For 18 crystals of space group P3m1, the densities of states near the Fermi level were calculated with LDA, using GPAW. The results are given in the table below. The calculations were performed on crystal structures previously relaxed with rVV10. Unlike the other columns, the mean atomic mass comes from the formula alone, not from the calculations.

| crystal | DOS within 0.2 eV of the Fermi level (states/eV per atom) | mean atomic mass (u) |
|---|---|---|
| NbReTeSe3 | 0.87 | 107.3 |
| ZrSi4Ge2C3 | 0.30 | 38.5 |
| In3Co2Au3 | 0.69 | 131.7 |
| SnC | 0.23 | 65.4 |
| NbSi4Ge2C3 | 0.32 | 38.7 |
| Si3SnPbC3 | 0.22 | 55.8 |
| TiSi3SnC3 | 0.40 | 35.9 |
| NbSnTeSe3 | 0.65 | 96.0 |
| TaMoTe2S2 | 0.58 | 99.4 |
| NbWTeSe3 | 0.59 | 106.9 |
| Sn2TeSe2S | 0.56 | 92.5 |
| ScGaGe2Te5 | 0.41 | 99.8 |
| Si4Ge2PbC3 | 0.18 | 50.1 |
| InGe2SbTe5 | 0.34 | 113.3 |
| Si2Ge2PbC | 0.26 | 70.1 |
| ReMoTe3S | 0.68 | 116.2 |
| Si3Ge2PbC2 | 0.18 | 57.6 |
| Si4GeC3 | 0.21 | 27.6 |

NbReTeSe3 and NbWTeSe3 have nearly the same mean atomic mass (107.3 u and 106.9 u), yet their values of density of states near the Fermi level differ clearly: 0.87 states/eV per atom and 0.59 states/eV per atom. In most cases, a higher mean atomic mass goes together with a higher density of states near the Fermi level. One exception: SnC has a higher mean atomic mass than TiSi3SnC3 (65.4 u against 35.9 u), while the density of states near the Fermi level of SnC is lower (0.23 states/eV per atom against 0.40 states/eV per atom). Averaged over the 9 crystals that contain carbon, the density of states near the Fermi level is 0.26 states/eV per atom, compared with 0.60 states/eV per atom for the rest.

Calculations of this kind do not show whether all of these crystals can be made, and some of them exist only on paper.